## Crystals of three elements compared by effective electron mass and band gap

Here are 8 crystals of three elements with their effective electron mass and band gap. The values come from PBEsol calculations run in CP2K. For the geometries, I used structures that had already been relaxed with HSE06, a different method. Mean atomic mass is just worked out from the formula, so it isn't a computed result like the other columns. Band gaps from PBEsol usually fall short of the measured values.

```
crystal          electron mass (mₑ)  band gap (eV)  mean atomic mass (u)
SrCaO2 (P-3m1)                 0.69           2.97                    40
KLi7O4 (P-43m)                 0.56           3.96                    13
K5Li3O4 (P-43m)                0.46           2.12                    23
SrPbO2 (P-3m1)                 0.44           0.73                    82
K7LiO4 (P-43m)                 0.41           1.93                    29
Ba2Sn3O8 (C2/m)                0.34           2.17                    58
Si3Sn3N8 (Imm2)                0.28           1.67                    39
Ge3Sn3N8 (Imm2)                0.13           0.70                    49
```

Going up in band gap, the effective electron mass mostly goes up as well: a larger band gap tends to come with a larger effective electron mass. One exception is Ba2Sn3O8 compared with SrPbO2: the band gap of Ba2Sn3O8 is larger (2.17 eV against 0.73 eV), but its effective electron mass is smaller, at 0.34 mₑ against 0.44 mₑ.

For the 3 crystals that contain tin, the mean effective electron mass is 0.25 mₑ. For all the others it is 0.51 mₑ. At the top end for effective electron mass is SrCaO2 with 0.69 mₑ. At the bottom is Ge3Sn3N8 with 0.13 mₑ.